# Maximum atomic spin moment and formation energy of crystals of four elements, calculated values

Calculations with PBE in SIESTA 5.4.2 supply the maximum atomic spin moment and formation energy of the 8 crystals of four elements shown below. The mean atomic mass given in the table is determined by the composition alone and does not derive from the calculations.

| crystal | structure | max. spin moment of an atom (μB) | mean atomic mass (u) | formation energy (eV/atom) |
|---|---|---|---|---|
| Hf2TiNbO8 | P-1 | 0.41 | 52.15 | −3.1568 |
| TiTa2NbO8 | Cmmm | 0.51 | 52.56 | −2.8232 |
| MgVSO2 | P4/mmm | 1.04 | 27.86 | −1.8070 |
| HfTiV2O8 | P2 | 1.06 | 38.02 | −2.8347 |
| Ba3CaMn4O12 | P-3m1 | 2.73 | 43.19 | −2.3348 |
| ScMnIn2Ni4 | R-3m | 3.61 | 70.54 | −0.2390 |
| Na2MnZnP2 | P-4m2 | 3.81 | 38.04 | −0.4623 |
| Mn2CoCuSb2 | R3m | 3.99 | 79.31 | 0.0209 |

The formation energy generally increases with the maximum atomic spin moment. Where the maximum atomic spin moment is larger, the formation energy is for the most part higher too. An exception is found in HfTiV2O8 and TiTa2NbO8. The maximum atomic spin moment of HfTiV2O8 is larger (1.06 μB against 0.51 μB), but its formation energy, at −2.8347 eV/atom, is lower than that of TiTa2NbO8, at −2.8232 eV/atom. Taking separately the 4 crystals that contain manganese, one obtains a mean maximum atomic spin moment of 3.54 μB. The remaining crystals give 0.76 μB. The largest maximum atomic spin moment in the table belongs to Mn2CoCuSb2 (3.99 μB). The smallest is that of Hf2TiNbO8 (0.41 μB).